Listed below are the minimum direct gaps of 11 crystals of space group P3m1, as obtained from calculations at the HSE06 level with PySCF. Structural relaxation was carried out beforehand with a different method, PBEsol. The column for mean atomic mass is derived from the chemical formulae rather than from the calculations.

```
crystal,minimum direct gap (eV),mean atomic mass (u)
AlIn3Sb4,0.592,107
AlIn3As4,0.691,84
GaAlSb2,0.752,85
Al4Sb3As,0.871,69
AlIn3N4,1.167,53
AlGa2As3,1.497,65
Zn2CdSe3,1.580,80
AlIn3P4,1.827,62
Mg4TeS3,1.839,40
HfSiC2,1.999,58
Zn2SeS,2.438,60
```

An inverse relation between minimum direct gap and mean atomic mass is apparent. Crystals whose minimum direct gap is larger generally have a lower mean atomic mass, though not in every case. An exception is AlIn3P4. Its minimum direct gap (1.827 eV) is larger than that of AlIn3N4 (1.167 eV), yet its mean atomic mass, 62 u, is higher than the 53 u of AlIn3N4. Of the crystals in the table, 7 contain aluminium. Their minimum direct gap averages 1.057 eV, against 1.964 eV for the others.